Computed mean nearest-neighbour distance and surface energy for films with (110) faces

For 9 films with (110) faces we calculated the mean nearest-neighbour distance and surface energy with PET-OMat-S, using UPET. The results are collected in the table below.

\begin{tabular}{lrrrr}
\hline
crystal & crystal structure & film & mean nearest-neighbour distance (Å) & surface energy (J/m²) \\
\hline
SrZn2N2(110) & P2/m & 7.6 Å & 2.06 & 0.2 \\
La2Co3(110) & Cmce & 4.3 Å & 2.45 & 0.7 \\
LaGaSb2(110) & C222\_1 & 8.5 Å & 2.88 & 0.7 \\
La2GaIn(110) & P4/mmm & 8.0 Å & 3.27 & 0.7 \\
Au(110) & fcc & 17.3 Å & 2.88 & 0.8 \\
Al2CoNi(110) & Pmm2 & 4.3 Å & 2.45 & 1.3 \\
AlNi(110) & CsCl type & 4.1 Å & 2.48 & 1.6 \\
TiAlCoNi(110) & P4mm & 4.1 Å & 2.40 & 1.6 \\
FeCoPt2(110) & Pmmm & 6.6 Å & 2.60 & 1.7 \\
\hline
\end{tabular}

FeCoPt2(110) shows the highest surface energy (1.7 J/m²) and SrZn2N2(110) the lowest (0.2 J/m²). Within this set, the surface energy does not vary with the mean nearest-neighbour distance in any systematic way.